### Sommerfeld coefficient and quasiparticle mass enhancement of crystals that contain vanadium

The table below collects the Sommerfeld coefficient and quasiparticle mass enhancement for 17 crystals that contain vanadium, computed with PBEsol+DMFT in w2dynamics 1.1.5 on the bands of Quantum ESPRESSO 7.5. These calculations start from structures relaxed earlier with another method, namely r2SCAN+D3(BJ). The DMFT results are for the paramagnetic state at 600 K. The mean atomic mass column isn't a calculated result, since it simply follows from the formula.

| crystal | structure | Sommerfeld coefficient γ (mJ/(K²·mol of atoms)) | mean atomic mass (u) | mass enhancement |
|---|---|---|---|---|
| VS6N2 | R3 | 1.407 | 30.1 | 1.067 |
| VP2S6 | R3 | 7.301 | 33.9 | 2.146 |
| VS2 | P6_3/mmc | 3.965 | 38.4 | 1.499 |
| Zr2TiVS8 | P-3m1 | 3.534 | 44.8 | 1.848 |
| VSb2S6 | R3 | 1.430 | 54.1 | 1.183 |
| V2Se | P4/nmm | 2.404 | 60.3 | 1.295 |
| VWS4 | Cm | 1.240 | 60.5 | 1.209 |
| VSe2 | P6_3/mmc | 4.985 | 69.6 | 1.621 |
| VSe2 | CdI2 type | 4.032 | 69.6 | 1.617 |
| VSe2 | R3m | 4.315 | 69.6 | 1.599 |
| V2WSe4S2 | P3m1 | 3.095 | 74.0 | 1.566 |
| V3SnSe8 | P-3m1 | 3.721 | 75.3 | 1.760 |
| VSnSe4 | P2/m | 3.695 | 80.9 | 1.769 |
| ZrHfV2Se8 | C2/m | 4.735 | 83.6 | 1.943 |
| VSn3Se8 | P-3m1 | 3.783 | 86.6 | 1.986 |
| Hf2VTe2S4 | C2/m | 5.259 | 87.9 | 2.955 |
| VTe2 | P6_3/mmc | 7.025 | 102.0 | 1.818 |

There's a trend here: go to a larger quasiparticle mass enhancement and the Sommerfeld coefficient tends to be larger too. One exception is Zr2TiVS8 against VSe2 (R3m): Zr2TiVS8 has the larger quasiparticle mass enhancement (1.848 against 1.599), yet its Sommerfeld coefficient is smaller, 3.534 mJ/(K²·mol of atoms) against 4.315 mJ/(K²·mol of atoms). A pair worth pointing out is Zr2TiVS8 and VTe2, whose quasiparticle mass enhancement is nearly equal at 1.848 and 1.818 while their Sommerfeld coefficient clearly isn't, at 3.534 mJ/(K²·mol of atoms) and 7.025 mJ/(K²·mol of atoms).